This table covers 7 crystals of four elements. Its columns give the minimum direct gaps. The numbers come from PBEsol calculations run in Quantum ESPRESSO. Note the mean atomic mass in the table. It depends only on the formula and is not a calculation result.

| crystal | structure | mean atomic mass (u) | minimum direct gap (eV) |
|---|---|---|---|
| LiGaAs2O7 | C2 | 30.8 | 2.9 |
| NaScSe2O6 | Pnma | 32.2 | 3.9 |
| ZrSiGe2O8 | Cmmm | 32.7 | 2.2 |
| CsSO2F | Pnma | 43.2 | 4.7 |
| Al5InAg6O12 | P-31m | 45.4 | 1.4 |
| B4Sb2AsP | Cm | 49.1 | 0.9 |
| Li2YTe2F | Cmmm | 62.8 | 0.9 |

Compare NaScSe2O6 and ZrSiGe2O8. Their mean atomic mass is almost the same, 32.2 u and 32.7 u. Their minimum direct gap is clearly different, 3.9 eV and 2.2 eV. Now compare the mean atomic mass with the minimum direct gap. Crystals with a higher mean atomic mass mostly have a smaller minimum direct gap. This is a tendency, not a strict rule. The trend has exceptions, and CsSO2F and LiGaAs2O7 are one example. CsSO2F has a higher mean atomic mass than LiGaAs2O7 (43.2 u versus 30.8 u). Still, the minimum direct gap of CsSO2F is larger (4.7 eV versus 2.9 eV).